For each of 9 point defects in crystals that contain indium, we calculated the defect formation energy, outward shift of the neighbours, maximum shift of a host atom and gap between filled and empty levels with PBE+D3(BJ), using the unnamed plane-wave code.

| crystal | crystal structure | defect | defect formation energy (eV) | mean outward shift of neighbours (Å) | max. shift of a host atom (Å) | gap between filled and empty levels (eV) |
|---|---|---|---|---|---|---|
| GaIn3Se3S | P3m1 | Se-on-S antisite, cell of 32 atoms | 0.25 | 0.031 | 0.0 | 0.390 |
| Ga2In2TeSe3 | Cm | In-on-Ga antisite (next to 1 Ga and 3 Se), +1% biaxial strain in the (100) plane, cell of 32 atoms | -0.01 | 0.158 | 0.2 | 0.217 |
| Ga3InSe4 | P3m1 | Se vacancy (site 4 of 4), cell of 31 atoms | 1.85 | -0.266 | 0.3 | 0.471 |
| In8Se5S3 | Pm | Se vacancy (site 1 of 5), cell of 31 atoms | 2.26 | -0.258 | 0.3 | 0.470 |
| In4TeSeS2 | P3m1 | Te vacancy, cell of 31 atoms | 1.30 | -0.345 | 0.4 | 0.460 |
| InSe | R3m | Se vacancy (site 2 of 2), cell of 27 atoms | 2.25 | -0.333 | 0.4 | 0.593 |
| InBi4SbTe9 | P1 | Bi vacancy (site 4 of 4), cell of 29 atoms | 2.08 | -0.033 | 0.5 | 0.000 |
| InS | C2/m | In vacancy, +1% biaxial strain in the (001) plane, cell of 35 atoms | 2.42 | 0.114 | 0.6 | 0.000 |
| Ga3InSe3S | P3m1 | Ga vacancy (next to 1 Ga and 3 S), +2% biaxial strain in the (0001) plane, cell of 31 atoms | 2.77 | 0.198 | 1.0 | 0.000 |

The In-on-Ga antisite in Ga2In2TeSe3 and the Ga vacancy in Ga3InSe3S mark the lower and upper limits of the defect formation energy, with -0.01 eV and 2.77 eV respectively. Sorting the table by defect formation energy shows the maximum shift of a host atom mostly increasing along with it.

The rule does not hold for every pair. Although the Se vacancy in In8Se5S3 has the higher defect formation energy (2.26 eV, compared with 1.30 eV for the Te vacancy in In4TeSeS2), its maximum shift of a host atom of 0.3 Å is smaller than the 0.4 Å of the Te vacancy in In4TeSeS2. For the other crystals the mean defect formation energy is 2.06 eV, whereas the 4 crystals that contain gallium average 1.22 eV.

We treat the defects as neutral, with energies for atoms exchanged with the pure elements.